Table of densities for crystals that contain selenium

Calculations with r2SCAN in the unnamed code yield the densities of 10 crystals that contain selenium, which the table collects. The column of mean atomic mass follows from the chemical formula and was not calculated.

```
crystal,density (g/cm³),mean atomic mass (u)
Sc4SeS2O3 (C2),3.773,37.1
Mg2SeS (P3m1),2.712,39.9
AlAgSeS (I2_12_12_1),4.474,61.5
ZnGaCuSe3 (Cm),5.442,72.6
Ca2Zn3Te3Se2 (R3m),4.370,81.7
Sr2MgReSe6 (Fm-3m),5.586,86.0
KLaSn2Se6 (P4/mmm),5.063,88.9
HgSn3Se4 (R-3m),6.887,109.1
Tl8Te2SeC4S (R3m),8.274,128.1
CdHg2Te2Se (P3m1),7.050,141.3
```

No crystal here exceeds Tl8Te2SeC4S in density, and none falls below Mg2SeS. As a tendency, the density is higher in those crystals whose mean atomic mass is higher.

The tendency does not hold for Mg2SeS and Sc4SeS2O3. Although Mg2SeS has a higher mean atomic mass (39.9 u, compared with 37.1 u), its density is lower: 2.712 g/cm³ against 3.773 g/cm³. In Mg2SeS the atoms weigh more on average than in Sc4SeS2O3, yet Mg2SeS is less dense. The reason is the larger volume per atom, 24.43 Å³ as against 16.32 Å³. Taking the 3 crystals that contain tellurium as a group, their mean density is 6.565 g/cm³, against 4.848 g/cm³ for all others.